The table lists the calculated lattice parameter a and formation energy of 14 crystals of space group I4/m that contain nitrogen, obtained with PET-OMAD-S in UPET.

| crystal | a (Å) | formation energy (eV/atom) |
|---|---|---|
| YSc4N5 | 7.1908 | -2.02 |
| YAl4N5 | 6.6276 | -1.28 |
| Hf5CN4 | 7.1505 | -1.80 |
| Sb4N5 | 7.6137 | 0.74 |
| Nb4CN4 | 6.9079 | -0.99 |
| Sc4AlN5 | 6.9327 | -1.88 |
| Sc4InN5 | 7.1200 | -1.62 |
| Y4HfN5 | 7.5350 | -1.92 |
| ZrTi4N5 | 6.7717 | -1.93 |
| Ta4N5 | 6.8206 | -1.30 |
| ZrHf4N5 | 7.1276 | -1.95 |
| YIn4N5 | 7.3772 | -0.26 |
| HfNb4N5 | 7.0334 | -1.38 |
| Nb4N5 | 6.8301 | -1.25 |

Across the table, formation energy does not follow lattice parameter a in any evident way.